Crystals that contain copper: calculated elastic constant C11, minimum optical phonon frequency and linear thermal expansion coefficient at 300 K

This table holds the elastic constant C11, minimum optical phonon frequency and linear thermal expansion coefficient at 300 K that I calculated for 10 crystals that contain copper. The calculations were done with PET-OMAD-S in UPET.

```json
[
  {"crystal": "YCu2Pb", "structure": "Heusler", "C11 (GPa)": 105.94, "min. optical phonon at Γ (cm⁻¹)": 111.21, "linear thermal expansion at 300 K (×10⁻⁶/K)": 20.52},
  {"crystal": "KCu4S3", "structure": "P4/mmm", "C11 (GPa)": 88.88, "min. optical phonon at Γ (cm⁻¹)": 61.17, "linear thermal expansion at 300 K (×10⁻⁶/K)": 28.20},
  {"crystal": "HfZnCu2", "structure": "Heusler", "C11 (GPa)": 157.66, "min. optical phonon at Γ (cm⁻¹)": 140.60, "linear thermal expansion at 300 K (×10⁻⁶/K)": 14.36},
  {"crystal": "TiCu", "structure": "P4/nmm", "C11 (GPa)": 176.93, "min. optical phonon at Γ (cm⁻¹)": 176.22, "linear thermal expansion at 300 K (×10⁻⁶/K)": 11.12},
  {"crystal": "CuBS2", "structure": "I-42d", "C11 (GPa)": 183.68, "min. optical phonon at Γ (cm⁻¹)": 102.32, "linear thermal expansion at 300 K (×10⁻⁶/K)": 6.98},
  {"crystal": "CuBr", "structure": "wurtzite", "C11 (GPa)": 66.23, "min. optical phonon at Γ (cm⁻¹)": 29.24, "linear thermal expansion at 300 K (×10⁻⁶/K)": 19.35},
  {"crystal": "MgCuBi", "structure": "half-Heusler", "C11 (GPa)": 93.12, "min. optical phonon at Γ (cm⁻¹)": 139.09, "linear thermal expansion at 300 K (×10⁻⁶/K)": 21.49},
  {"crystal": "ZrInCu2", "structure": "Heusler", "C11 (GPa)": 157.07, "min. optical phonon at Γ (cm⁻¹)": 130.56, "linear thermal expansion at 300 K (×10⁻⁶/K)": 14.26},
  {"crystal": "LiCu2Ge", "structure": "Heusler", "C11 (GPa)": 111.42, "min. optical phonon at Γ (cm⁻¹)": 115.77, "linear thermal expansion at 300 K (×10⁻⁶/K)": 24.15},
  {"crystal": "MgCu2", "structure": "cubic Laves", "C11 (GPa)": 138.91, "min. optical phonon at Γ (cm⁻¹)": 102.72, "linear thermal expansion at 300 K (×10⁻⁶/K)": 16.75}
]
```

In most cases a higher elastic constant C11 goes along with a smaller linear thermal expansion coefficient at 300 K. LiCu2Ge and CuBr are an exception. LiCu2Ge has the higher elastic constant C11 (111.42 GPa against 66.23 GPa). Yet its linear thermal expansion coefficient at 300 K is larger, at 24.15 ×10⁻⁶/K against 19.35 ×10⁻⁶/K. The largest value of linear thermal expansion coefficient at 300 K in this set, 28.20 ×10⁻⁶/K, is that of KCu4S3. The smallest, 6.98 ×10⁻⁶/K, is that of CuBS2.